We calculated Fermi velocity, lattice parameter c and volume per atom for 7 crystals of space group I4/mmm with PBE+SOC in VASP 6.6.1, and the results are collected in the table below.

```
crystal	mean Fermi velocity (×10⁵ m/s)	c (Å)	volume per atom (Å³)
NbW2	7.7	9.703	16.7
TaW2	7.2	9.701	16.6
TiAl3	4.5	8.616	15.9
TiGa3	5.4	8.817	15.9
W2Mo	7.0	9.514	15.9
TiIr3	3.5	7.787	14.7
TiRu3	3.3	7.818	14.3
```

Of all the crystals listed, NbW2 has the largest volume per atom (16.7 Å³) and TiRu3 the smallest (14.3 Å³). Sorting by volume per atom mostly sorts by Fermi velocity as well: crystals with a larger volume per atom generally show a higher Fermi velocity. If we split the table, the 4 crystals that contain titanium come to 15.2 Å³ on average for volume per atom, and the remaining ones to 16.4 Å³.